All values in the table were calculated with r2SCAN in the unnamed code and give the maximum gap near the Fermi level and maximum shift of a host atom of 13 point defects in crystals that contain hydrogen.

| crystal | crystal structure | defect | max. gap near the Fermi level (eV) | max. shift of a host atom (Å) |
|---|---|---|---|---|
| MnNiHO3 | Cmc2_1 | Ni vacancy, cell of 23 atoms | 0.69 | 0.461 |
| MnHO2 | P2_1/c | O vacancy (4-fold site), cell of 31 atoms | 0.89 | 0.478 |
| RbGaSbH | P3m1 | Rb interstitial, cell of 37 atoms | 1.05 | 0.568 |
| KLaZnH6 | P3m1 | H vacancy (site 2 of 2), cell of 53 atoms | 1.56 | 0.110 |
| LaH2F | P6/mmm | F vacancy, cell of 31 atoms | 1.59 | 0.330 |
| Rb3KH2F2 | I4/mmm | H vacancy, cell of 31 atoms | 2.25 | 0.101 |
| MgAl2H8 | – | Al vacancy, sheet, cell of 43 atoms | 2.50 | 0.754 |
| ZnH2O2 | – | H vacancy, sheet, cell of 34 atoms | 2.71 | 0.114 |
| Al5HO8 | P6_3mc | O vacancy (site 3 of 4), cell of 27 atoms | 3.37 | 0.055 |
| LiH | rock salt | Li vacancy, cell of 53 atoms | 3.73 | 0.133 |
| MgH2 | rutile | Mg vacancy, cell of 47 atoms | 3.76 | 0.109 |
| LiHO | – | O vacancy, sheet, cell of 23 atoms | 4.03 | 1.023 |
| NaLi3H4 | Pm-3m | Na vacancy, cell of 31 atoms | 4.09 | 0.111 |

For these crystals, maximum gap near the Fermi level and maximum shift of a host atom are not clearly related. The maximum shift of a host atom ranges from 0.055 Å for the O vacancy in Al5HO8 to 1.023 Å for the O vacancy in LiHO. With almost equal maximum gap near the Fermi level (4.03 eV vs. 4.09 eV), the O vacancy in LiHO and the Na vacancy in NaLi3H4 still differ clearly in maximum shift of a host atom (1.023 Å vs. 0.111 Å).